**Table of crystals of three elements with Fermi velocity and net spin moment per atom**

Here we collect Fermi velocity and net spin moment per atom of 15 crystals of three elements, each value calculated with PBE using Quantum ESPRESSO. Before these calculations, another method, PBEsol, relaxes the crystal structures.

| crystal | structure | mean Fermi velocity (×10⁵ m/s) | net moment per atom (μB) |
|---|---|---|---|
| Mn2SeS | P3m1 | 1.67 | 2.470 |
| Fe2CoNi | R-3m | 2.51 | 1.780 |
| Fe2NiPt | P2/m | 3.22 | 1.587 |
| NbCoSb | half-Heusler | 2.53 | 0.545 |
| FeCoNi | P3m1 | 2.52 | 1.580 |
| CoNiPt2 | I-4m2 | 2.98 | 0.823 |
| MnCoNi2 | P3m1 | 2.45 | 0.451 |
| Co2SO | P3m1 | 2.38 | 0.523 |
| Mn2PI | R-3m | 2.56 | 1.342 |
| Fe2PI | R-3m | 2.01 | 0.508 |
| NiReBi | half-Heusler | 2.62 | 0.933 |
| FeCoO2 | P4/mmm | 1.41 | 1.748 |
| Co2TeO | P3m1 | 1.97 | 0.667 |
| VCrAs2 | P-3m1 | 2.60 | 0.808 |
| CoNiPd | P3m1 | 3.10 | 0.937 |

For the Fermi velocity, Fe2NiPt leads the table with 3.22 ×10⁵ m/s, and FeCoO2 comes last with 1.41 ×10⁵ m/s. The net spin moment per atom and the Fermi velocity vary here without any clear connection.